### Table of effective electron mass and minimum direct gap for crystals of three elements

VASP 6.6.1 was used with MS2 for all entries. The table holds effective electron mass and minimum direct gap. It covers 10 crystals of three elements. A separate method was used for the structures. They were relaxed with PBE+D3(BJ) first.

| crystal | structure | electron mass (mₑ) | minimum direct gap (eV) |
|---|---|---|---|
| WMoS4 | P-6m2 | 0.56 | 1.5 |
| ZrTiI8 | P2 | 2.82 | 1.4 |
| CdPbI4 | P2/m | 0.53 | 2.7 |
| PtSnS4 | C2/m | 0.42 | 1.5 |
| MgHgI4 | P2_1/m | 0.36 | 1.9 |
| YAlO3 | P3m1 | 0.38 | 3.4 |
| LuAlO3 | P3m1 | 0.36 | 3.5 |
| As2Te2Se | R-3m | 0.07 | 0.3 |
| AlBN2 | P-6m2 | 0.80 | 2.8 |
| ScAlO3 | P3m1 | 0.44 | 3.9 |

The top value of the effective electron mass belongs to ZrTiI8: 2.82 mₑ. The bottom value belongs to As2Te2Se: 0.07 mₑ. The effective electron mass and the minimum direct gap show no clear relation in this table. 3 of the crystals contain iodine. Their mean effective electron mass is 1.24 mₑ. For the others it is 0.43 mₑ.